## Crystals of three elements and their volume per atom, net spin moment per atom and band gap

This table contains 6 crystals of three elements. Their volume per atom, net spin moment per atom and band gap were computed with GAM in VASP.

| crystal | structure | volume per atom (Å³) | net moment per atom (μB) | band gap (eV) |
|---|---|---|---|---|
| AlFeO3 | R3c | 9.654 | 1.00 | 0.9 |
| La2NiO4 | I4/mmm | 14.007 | 0.00 | 0.6 |
| Y2NiO4 | I4/mmm | 12.407 | 0.00 | 0.6 |
| SrMnSn | P4/nmm | 29.748 | 0.00 | 0.0 |
| Al2CoNi | Heusler | 11.873 | 0.22 | 0.0 |
| Co3InN | Pm-3m | 11.621 | 0.65 | 0.0 |

Crystals with a larger volume per atom tend to have a smaller net spin moment per atom. Averaged over the 3 crystals that contain nickel, the net spin moment per atom is 0.07 μB, compared with 0.55 μB for the rest of the table.